Calculated density of states near the Fermi level and formation energy for 7 crystals that contain indium. Method PBEsol, program SIESTA 5.4.2. The mean atomic mass needs no calculation and is given from the formula.

```
crystal	mean atomic mass (u)	DOS within 0.2 eV of the Fermi level (states/eV per atom)	formation energy (eV/atom)
Ti2InN3 (P-3m1)	42	0.29	-1.31
InH2F (P4/mmm)	34	0.07	-0.67
Ga2In3Pt3 (Pmm2)	134	0.33	-0.22
ScInSn (half-Heusler)	93	0.99	0.01
InNiCu (P3m1)	79	0.48	0.10
NbV2In (Ama2)	77	1.31	0.11
InSi (rock salt)	71	0.48	0.37
```

InSi has the highest formation energy in the table, 0.37 eV/atom. Ti2InN3 has the lowest, -1.31 eV/atom. Crystals with a higher density of states near the Fermi level mostly have a higher formation energy as well. ScInSn and InSi go against the trend. Density of states near the Fermi level: 0.99 states/eV per atom and 0.48 states/eV per atom. Formation energy: 0.01 eV/atom and 0.37 eV/atom, so the formation energy of ScInSn is lower.